# Crystals of four elements: calculated degree of spin polarisation near the Fermi level, density of states near the Fermi level, mean nearest-neighbour distance and maximum atomic spin moment

For 11 crystals of four elements, the table gives the degree of spin polarisation near the Fermi level, density of states near the Fermi level, mean nearest-neighbour distance and maximum atomic spin moment as we calculate them with PBEsol, using VASP.

```
crystal             degree of spin polarisation (%)  DOS within 0.2 eV of the Fermi level (states/eV per atom)  mean nearest-neighbour distance (Å)  max. spin moment of an atom (μB)
Cr4AlPbC2 (P-6m2)                              2.21                                                       0.95                                2.171                             0.744
MoPbSeO3 (Amm2)                               13.49                                                       0.22                                2.086                             0.140
FeAg2GeTe4 (I-42m)                            32.61                                                       0.79                                2.713                             2.737
Mn3Ni2AgP3 (Amm2)                             33.59                                                       0.62                                2.252                             2.253
TiAlInP3 (P3m1)                               45.75                                                       0.47                                2.410                             0.650
LuMnCoSi2 (I-4m2)                             56.33                                                       0.94                                2.404                             1.124
CoCuAgMo (F-43m)                              57.18                                                       1.06                                2.581                             0.749
Co2Pd3Pt2Si (Pm)                              57.49                                                       0.95                                2.555                             1.822
LaFe2SbO6 (R32)                               64.18                                                       0.56                                2.017                             2.622
CdFePb2O4 (Pmmm)                              66.24                                                       0.29                                2.105                             2.835
CrNiBi2O6 (P4mm)                              72.35                                                       0.39                                1.975                             2.245
```

In most cases, a larger mean nearest-neighbour distance goes with a higher density of states near the Fermi level. TiAlInP3 and Cr4AlPbC2 go against this tendency: TiAlInP3 has the larger mean nearest-neighbour distance (2.410 Å against 2.171 Å), yet its density of states near the Fermi level is lower, 0.47 states/eV per atom against 0.95 states/eV per atom. The tendency fails for MoPbSeO3 and CrNiBi2O6 too. Here MoPbSeO3 reaches the larger mean nearest-neighbour distance (2.086 Å against 1.975 Å), and yet the density of states near the Fermi level of MoPbSeO3 is lower than that of CrNiBi2O6, at 0.22 states/eV per atom compared with 0.39 states/eV per atom. Of all entries, CoCuAgMo shows the highest density of states near the Fermi level (1.06 states/eV per atom) and MoPbSeO3 the lowest density of states near the Fermi level (0.22 states/eV per atom).